# Electron affinity and band gap of films that contain oxygen

Here we compare 7 films that contain oxygen by their electron affinity and band gap. Every value comes from an r2SCAN+D4 calculation in VASP. A prior relaxation with PBE fixes the crystal structures used here.

| crystal | crystal structure | film | electron affinity (eV) | band gap (eV) |
|---|---|---|---|---|
| LaCuSO(100) | P4/nmm | 8.0 Å | 2.19 | 1.88 |
| MgO(100) | P4_2/mnm | 11.1 Å | 2.18 | 3.57 |
| Mg3ZnO4(11-20) | P3m1 | 4.9 Å | 2.82 | 2.78 |
| SiO2(001) | P4_12_12 | 10.7 Å | 4.24 | 4.23 |
| Li2SO4(001) | P2_1/c | 8.0 Å | 0.89 | 6.46 |
| CdO(110) | zinc blende | 7.3 Å | 5.01 | 0.90 |
| Al2O3(0001) | R-3c | 8.8 Å | 1.46 | 5.47 |

No crystal here has a band gap above that of Li2SO4(001), 6.46 eV, and none falls below that of CdO(110), 0.90 eV. Sort the crystals by band gap, and their electron affinities mostly run the other way. Compare SiO2(001) with LaCuSO(100). The band gap is larger for SiO2(001), 4.23 eV against 1.88 eV, and still the electron affinity of SiO2(001) is larger: 4.24 eV against 2.19 eV.